In VASP 6.6.1, with PBEsol, the formation energy and mean nearest-neighbour distance were calculated for 16 crystals that contain arsenic, and the table reports the results.

| crystal | structure | formation energy (eV/atom) | mean nearest-neighbour distance (Å) |
|---|---|---|---|
| B2AsN | R3m | 0.065 | 1.714 |
| AlIn2B3As6 | Cm | 0.095 | 2.196 |
| Al3In2As4N | R3m | -0.220 | 2.347 |
| As2Se5 | Fdd2 | 0.014 | 2.374 |
| AlIn4BAs5P | Cm | -0.081 | 2.401 |
| Al3GaAs3P | Pmm2 | -0.427 | 2.414 |
| AlIn3As2P2 | Fmm2 | -0.268 | 2.469 |
| FeOsSb3As | Pm | -0.094 | 2.475 |
| Nb4AsP3 | Fdd2 | -1.007 | 2.525 |
| WAs | wurtzite | 0.413 | 2.533 |
| Ga2In3SbAs4 | Imm2 | -0.179 | 2.565 |
| InAs | Pa-3 | -0.106 | 2.625 |
| Mg6SbAs3 | R-3m | -0.388 | 2.676 |
| Na3SbAs2Cl2 | Fmm2 | -0.671 | 2.761 |
| Ca6As3Br2Cl | P31m | -1.594 | 2.850 |
| Ba5As3H | P6_3/mcm | -1.008 | 3.180 |

Where the formation energy is higher, the mean nearest-neighbour distance is usually smaller. With a formation energy of 0.413 eV/atom, WAs exceeds Al3In2As4N (-0.220 eV/atom) in this respect, yet the mean nearest-neighbour distance of WAs, 2.533 Å, is larger than that of Al3In2As4N, 2.347 Å. A further case runs counter to this pattern. Of the two, InAs has the higher formation energy (-0.106 eV/atom, against -0.427 eV/atom for Al3GaAs3P), and still its mean nearest-neighbour distance is larger, with 2.625 Å compared with 2.414 Å. Of all entries, WAs shows the highest formation energy and Ca6As3Br2Cl the lowest, with 0.413 eV/atom and -1.594 eV/atom respectively.